### Calculated lattice parameter c and mean nearest-neighbour distance for crystals of space group Pmm2 that contain nitrogen

Calculated quantities: lattice parameter c and mean nearest-neighbour distance. Set: 6 crystals of space group Pmm2 that contain nitrogen. Method: optB86b-vdW. Program: VASP. The mean atomic mass is not a calculated result. It follows directly from the chemical formula.

\begin{tabular}{lrrr}
\hline
crystal & c (Å) & mean atomic mass (u) & mean nearest-neighbour distance (Å) \\
\hline
YScIn2N4 & 6.5422 & 52.44 & 2.31 \\
ZrHfTi2N4 & 5.2891 & 52.68 & 2.18 \\
HfTi2TaN4 & 5.2032 & 63.90 & 2.16 \\
HfTi2MoN4 & 5.1179 & 53.28 & 2.14 \\
HfTi2VN4 & 5.0941 & 47.65 & 2.12 \\
WMoN2 & 4.9581 & 76.95 & 2.17 \\
\hline
\end{tabular}

The data show a tendency for a larger lattice parameter c to go with a larger mean nearest-neighbour distance. HfTi2MoN4 and WMoN2 deviate from this tendency. HfTi2MoN4 has the larger lattice parameter c of the two (5.1179 Å against 4.9581 Å), yet its mean nearest-neighbour distance is smaller than that of WMoN2 (2.14 Å against 2.17 Å). Whether each of these crystals can actually be made is not determined by such calculations. Some are known only on paper.